For 15 crystals that contain oxygen, the net spin moments per atom have been calculated with revPBE, using Quantum ESPRESSO. The results are collected in the table below. Structural relaxation had been carried out in advance with PBE, and the resulting geometries were used as given. It should be stated that the mean atomic mass follows from the formula alone and is not a calculated quantity.

```
crystal	structure	net moment per atom (μB)	mean atomic mass (u)
BaRu2PbO6	Imm2	0.4	64.3
BaSr2CdFe2O6	Cm	0.6	52.7
Sr3CdFe2O6	C2/m	0.6	48.6
SrRuO3	Imma	0.4	47.3
Ru2PbAs2H2O10	C2/m	0.1	42.4
TaNbV2O8	Immm	0.3	42.0
NiO	R-3m	0.0	37.3
FeO	rock salt	2.0	35.9
Ti2CoNiO6	R3	0.5	30.9
MgMn4O8	F-43m	0.8	28.6
Na4RuO4	I4/m	0.2	28.6
MgCr4O8	F-43m	0.8	27.7
VO2	C2/m	0.3	27.6
VO2	rutile	0.3	27.6
MgV4O8	F-43m	0.4	27.4
```

Among all entries, the net spin moment per atom is largest for FeO, with 2.0 μB, and smallest for NiO, with 0.0 μB. No clear relation between net spin moment per atom and mean atomic mass is apparent in this table.